Work function and density of states near the Fermi level computed for films that contain niobium

For 11 films that contain niobium, work function and density of states near the Fermi level were computed at the PBE level with Quantum ESPRESSO 7.5, as listed below. All geometries come from a prior relaxation with PBEsol.

| crystal | crystal structure | film | work function (eV) | DOS within 0.2 eV of the Fermi level (states/eV per atom) |
|---|---|---|---|---|
| Ti3Nb2C5(001) | – | 11 Å, Nb at the surface | 3.5 | 0.23 |
| NbMoN2(11-20) | P-6m2 | 8.8 Å | 4.1 | 0.37 |
| NbAl2Ru(100) | I-4m2 | 7.9 Å | 4.4 | 0.41 |
| TiNbO4(100) | Cmmm | 16.6 Å | 4.7 | 0.50 |
| NbWSi4(100) | Cmmm | 9.1 Å | 4.2 | 0.56 |
| NbWMo2(001) | – | 10 Å, Nb at the surface | 3.6 | 0.67 |
| Zr3Ta5Nb2N5(100) | – | 8 Å, Nb at the surface | 4.1 | 0.77 |
| TaNbW2Mo2(010) | Amm2 | 9.0 Å | 4.6 | 0.78 |
| NbRuO4(100) | Cmmm | 9.7 Å | 4.7 | 0.80 |
| Ta5Nb9Au6(110) | – | 12 Å, Au at the surface | 4.6 | 1.04 |
| ZrNb(001) | P2_1/m | 22.6 Å | 3.4 | 1.38 |

ZrNb(001) has the highest density of states near the Fermi level in the table, 1.38 states/eV per atom, and Ti3Nb2C5(001) the lowest, 0.23 states/eV per atom. The density of states near the Fermi level and the work function do not follow each other in any clear way here.